## Shear modulus, Debye temperature, lattice parameter a and density of crystals with the cubic Laves structure that contain aluminium

For 6 crystals with the cubic Laves structure that contain aluminium I calculated the shear modulus, Debye temperature, lattice parameter a and density with PBEsol, using the unnamed plane-wave code, and collected the results below.

| crystal | shear modulus (GPa) | elastic Debye temperature (K) | a (Å) | density (g/cm³) |
|---|---|---|---|---|
| BaAl2 | 34 | 316.5 | 8.39 | 4.30 |
| SrAl2 | 40 | 395.0 | 8.19 | 3.42 |
| LaAl2 | 48 | 370.6 | 8.06 | 4.89 |
| YAl2 | 64 | 484.9 | 7.81 | 3.99 |
| LuAl2 | 68 | 393.2 | 7.67 | 6.73 |
| ScAl2 | 75 | 618.4 | 7.53 | 3.08 |

There is a rough trend. A higher Debye temperature usually comes with a higher shear modulus. Compare SrAl2 and LaAl2: SrAl2 has a Debye temperature of 395.0 K and LaAl2 one of 370.6 K, so SrAl2 has the higher Debye temperature. Its shear modulus is lower, though: 40 GPa for SrAl2, 48 GPa for LaAl2. The series ScAl2 618.4 K, YAl2 484.9 K, LaAl2 370.6 K swaps one element for the next one down the group, and the Debye temperature drops every time.